This table gives calculated values of the mean nearest-neighbour distance, minimum direct gap and density for 17 crystals that contain aluminium. All values come from PBE+D3(BJ) calculations run in VASP 6.6.1. Calculations of this kind do not tell us whether all of these crystals can be made. Some of them exist only on paper.

```json
[
  {"crystal": "Al2O3", "structure": "R-3c", "mean nearest-neighbour distance (Å)": 1.8618, "minimum direct gap (eV)": 6.1, "density (g/cm³)": 3.94},
  {"crystal": "Mg3Al2N4", "structure": "C2/c", "mean nearest-neighbour distance (Å)": 1.9673, "minimum direct gap (eV)": 2.9, "density (g/cm³)": 3.17},
  {"crystal": "Al4C3", "structure": "R-3m", "mean nearest-neighbour distance (Å)": 2.0109, "minimum direct gap (eV)": 2.5, "density (g/cm³)": 3.31},
  {"crystal": "AlBiO3", "structure": "cubic perovskite", "mean nearest-neighbour distance (Å)": 2.0389, "minimum direct gap (eV)": 2.0, "density (g/cm³)": 8.83},
  {"crystal": "AlAuCl4", "structure": "C2/m", "mean nearest-neighbour distance (Å)": 2.3927, "minimum direct gap (eV)": 1.8, "density (g/cm³)": 4.38},
  {"crystal": "AlBPN", "structure": "R3m", "mean nearest-neighbour distance (Å)": 1.7646, "minimum direct gap (eV)": 1.7, "density (g/cm³)": 3.02},
  {"crystal": "Al2SeS", "structure": "P2_1/m", "mean nearest-neighbour distance (Å)": 2.3936, "minimum direct gap (eV)": 1.7, "density (g/cm³)": 2.97},
  {"crystal": "Al2InB3N6", "structure": "Amm2", "mean nearest-neighbour distance (Å)": 1.6025, "minimum direct gap (eV)": 1.6, "density (g/cm³)": 3.80},
  {"crystal": "AlGaIn4Se3S3", "structure": "Cm", "mean nearest-neighbour distance (Å)": 2.5442, "minimum direct gap (eV)": 1.4, "density (g/cm³)": 5.20},
  {"crystal": "Al3InAs4", "structure": "Pm", "mean nearest-neighbour distance (Å)": 2.4701, "minimum direct gap (eV)": 1.2, "density (g/cm³)": 4.27},
  {"crystal": "Al8Se5S3", "structure": "Pm", "mean nearest-neighbour distance (Å)": 2.3744, "minimum direct gap (eV)": 1.2, "density (g/cm³)": 3.13},
  {"crystal": "Al8Te2Se3S3", "structure": "P3m1", "mean nearest-neighbour distance (Å)": 2.4550, "minimum direct gap (eV)": 1.1, "density (g/cm³)": 3.39},
  {"crystal": "InAlSb2", "structure": "R3m", "mean nearest-neighbour distance (Å)": 2.7054, "minimum direct gap (eV)": 0.4, "density (g/cm³)": 5.01},
  {"crystal": "AlGa4In3Te8", "structure": "P3m1", "mean nearest-neighbour distance (Å)": 2.6648, "minimum direct gap (eV)": 0.4, "density (g/cm³)": 5.45},
  {"crystal": "Al2SbAs", "structure": "P3m1", "mean nearest-neighbour distance (Å)": 2.5159, "minimum direct gap (eV)": 0.3, "density (g/cm³)": 4.02},
  {"crystal": "AlGa7P8", "structure": "P-6m2", "mean nearest-neighbour distance (Å)": 2.2504, "minimum direct gap (eV)": 0.3, "density (g/cm³)": 3.37},
  {"crystal": "AlGaSbAs", "structure": "P3m1", "mean nearest-neighbour distance (Å)": 2.5138, "minimum direct gap (eV)": 0.3, "density (g/cm³)": 4.74}
]
```

The minimum direct gap and the mean nearest-neighbour distance tend to move in opposite directions in this table, although not every pair of crystals follows the pattern. Not every pair fits. Take AlGaIn4Se3S3 (minimum direct gap 1.4 eV, mean nearest-neighbour distance 2.5442 Å) and AlGa7P8 (minimum direct gap 0.3 eV, mean nearest-neighbour distance 2.2504 Å): AlGaIn4Se3S3 has the larger minimum direct gap, yet its mean nearest-neighbour distance is larger.